The table below lists the change in volume per atom, maximum gap near the Fermi level and substitution energy of 13 point defects in crystals that contain aluminium, all calculated with PBEsol in VASP.

```
crystal,crystal structure,defect,change in volume (%),max. gap near the Fermi level (eV),substitution energy (eV)
ScAlN2,P-3m1,"Cd-doped, cell of 48 atoms",2.12,0.27,5.734
Al2SbAs,P3m1,"Sn-doped, cell of 36 atoms",1.29,0.33,1.556
Al4GaInAs6,C222,"Sn-doped, cell of 24 atoms",2.27,0.47,2.036
Al2Ga2SbAs3,Pmm2,"Se-doped, cell of 32 atoms",-0.43,0.58,-0.326
GaAlAs2,P3m1,"Sn-doped, −0.8% biaxial strain in the (0001) plane, cell of 36 atoms",0.94,0.68,1.656
Sc2AlN3,Cmc2_1,"Pb-doped, cell of 36 atoms",3.44,0.78,6.044
ScAlBi2O6,R-3,"Sn-doped, cell of 40 atoms",-0.45,1.00,0.551
AlCuTe2,I-42d,"Mg-doped, cell of 32 atoms",0.74,1.16,-0.252
AlInO3,R3c,"W-doped, cell of 40 atoms",0.16,2.53,2.384
AlGa3O6,R3,"In-doped, cell of 40 atoms",2.93,2.89,4.366
Al5GaN6,P31m,"C-doped, cell of 36 atoms",0.99,3.20,4.886
AlN,wurtzite,"C-doped, +0.75% biaxial strain in the (0001) plane, cell of 36 atoms",0.06,3.31,5.085
LiAlO2,R-3m,"P-doped, −0.75% biaxial strain in the (0001) plane, cell of 28 atoms",4.87,4.19,9.928
```

The substitution energy is highest for P-doped LiAlO2, at 9.928 eV, and lowest for Se-doped Al2Ga2SbAs3, at -0.326 eV. Crystals with a larger change in volume per atom tend to have a higher substitution energy as well, though the trend is not strict. One pair that goes against the trend is Sn-doped Al2SbAs and C-doped AlN. The change in volume per atom is 1.29 % for Sn-doped Al2SbAs and 0.06 % for C-doped AlN, while the substitution energy is 1.556 eV and 5.085 eV, so the substitution energy of Sn-doped Al2SbAs is lower despite its larger change in volume per atom.